Calculated band gap and lattice parameter a of crystals with the zinc-blende structure

For 19 crystals with the zinc-blende structure, we calculated the band gap and lattice parameter a with LDA, using VASP 6.6.1, and collect the results in the following table. No calculation is needed for the mean atomic mass, which follows from the formula.

```
crystal  band gap (eV)  mean atomic mass (u)  a (Å)
InSb              0.00                   118   6.46
InAs              0.00                    95   6.03
TiB               0.00                    29   4.85
HgTe              0.00                   164   6.45
SnSe              0.00                    99   6.59
SiI               0.00                    77   6.69
SnTe              0.00                   123   7.01
CuS               0.00                    48   5.07
CdSe              0.43                    96   6.02
PbS               0.44                   120   6.48
CdTe              0.65                   120   6.42
AgI               1.09                   117   6.35
CuI               1.29                    95   5.87
AlP               1.41                    29   5.44
BeTe              1.77                    68   5.56
ZnS               2.16                    49   5.30
BeS               2.83                    21   4.80
BN                4.38                    12   3.58
KF                5.13                    29   5.70
```

The largest lattice parameter a in the table belongs to SnTe, with 7.01 Å, and the smallest lattice parameter a to BN, with 3.58 Å. Looking down the table, one sees that the lattice parameter a mostly follows the mean atomic mass: crystals with a higher mean atomic mass usually have a larger lattice parameter a. CdTe is an exception to this trend: its mean atomic mass is higher than that of SiI (120 u against 77 u), yet its lattice parameter a is smaller (6.42 Å against 6.69 Å). Band gaps calculated with LDA are usually smaller than measured ones.